# Band gap and effective hole mass of crystals that contain silicon from calculation

The band gap and effective hole mass in this table belong to 6 crystals that contain silicon and result from calculations with PBEsol in SIESTA 5.4.2. The crystal structures were relaxed with PBE before these calculations.

```
crystal      structure  band gap (eV)  hole mass (mₑ)
Si6SnC7            R3m            0.5             0.6
VCoSi     half-Heusler            0.6             0.7
TiSiC2            P3m1            0.8             0.6
Hf3Si3N8            R3            2.6             1.8
ZrSi3O8          P-4m2            3.3             1.8
TiSi2O6           C222            4.1             2.1
```

TiSi2O6 has the largest band gap in the table, 4.1 eV, and Si6SnC7 has the smallest, 0.5 eV. As the effective hole mass rises, the band gap tends to rise too. VCoSi and TiSiC2 go against the tendency. The effective hole mass of VCoSi is larger (0.7 mₑ, compared with 0.6 mₑ), and still its band gap is smaller: 0.6 eV compared with 0.8 eV.